Calculated values of band gap and ionisation energy for 8 films that contain gallium follow. Method: MS2. Program: VASP 6.6.1. The crystal structures were relaxed beforehand with PBEsol.

```
crystal,crystal structure,film,band gap (eV),ionisation energy (eV)
GaInSb2(11-20),R3m,8.9 Å,0.73,4.683
AlGa4AsP4(100),Imm2,7.8 Å,1.36,5.527
Al2GaIn3As3P3(010),Cm,12.3 Å,1.35,5.425
AlGaO3(11-20),R-3,9.8 Å,2.59,7.226
AlGaInP3(11-20),P3m1,5.9 Å,0.75,5.678
MgAlGaO4(11-20),R3m,7.9 Å,2.75,5.894
Al2GaP2N(11-20),P3m1,3.6 Å,2.17,5.834
AlGaPN(11-20),P3m1,5.2 Å,1.58,5.516
```

- Where the band gap is larger, the ionisation energy is usually higher too.
- Compare AlGaPN(11-20) and AlGaInP3(11-20): band gap 1.58 eV against 0.75 eV, ionisation energy 5.516 eV against 5.678 eV. Despite the larger band gap, AlGaPN(11-20) has the lower ionisation energy.
- Of the listed crystals, 3 contain indium. Their mean ionisation energy is 5.262 eV, against 5.999 eV for the remainder.
- The highest ionisation energy belongs to AlGaO3(11-20), at 7.226 eV. The lowest ionisation energy belongs to GaInSb2(11-20), at 4.683 eV.